**Calculated volume per atom, density, elastic constant C13 and elastic constant C12 of crystals that contain molybdenum**

For 7 crystals that contain molybdenum, the volume per atom, density, elastic constant C13 and elastic constant C12 were calculated with MACE-MPA-0 using MACE, and the results are collected in the following table.

<table>
<tr><th>crystal</th><th>structure</th><th>volume per atom (Å³)</th><th>density (g/cm³)</th><th>C13 (GPa)</th><th>C12 (GPa)</th></tr>
<tr><td>La2MoSbSe2</td><td>P-4m2</td><td>26.68</td><td>6.8</td><td>43.9</td><td>67</td></tr>
<tr><td>Hf5MoC4</td><td>P-3m1</td><td>14.73</td><td>11.7</td><td>64.9</td><td>109</td></tr>
<tr><td>MoSi4C5</td><td>P3m1</td><td>10.97</td><td>4.1</td><td>96.4</td><td>101</td></tr>
<tr><td>TaAlMoC</td><td>P-6m2</td><td>13.84</td><td>9.5</td><td>126.1</td><td>137</td></tr>
<tr><td>Ti2Co7Mo4</td><td>R3m</td><td>12.74</td><td>8.9</td><td>136.8</td><td>152</td></tr>
<tr><td>Hf2Nb2MoC5</td><td>R-3m</td><td>11.68</td><td>9.9</td><td>206.3</td><td>173</td></tr>
<tr><td>RuMo3N4</td><td>P-6m2</td><td>9.88</td><td>9.3</td><td>230.8</td><td>241</td></tr>
</table>

Among the crystals in the table, RuMo3N4 has the highest elastic constant C13, at 230.8 GPa, and La2MoSbSe2 the lowest, at 43.9 GPa. As a rule, though not without exceptions, the crystals whose elastic constant C12 is higher are also those whose elastic constant C13 is higher. Not every pair follows this rule. With 109 GPa against 101 GPa, Hf5MoC4 has a higher elastic constant C12 than MoSi4C5, but its elastic constant C13 is lower: 64.9 GPa compared with 96.4 GPa.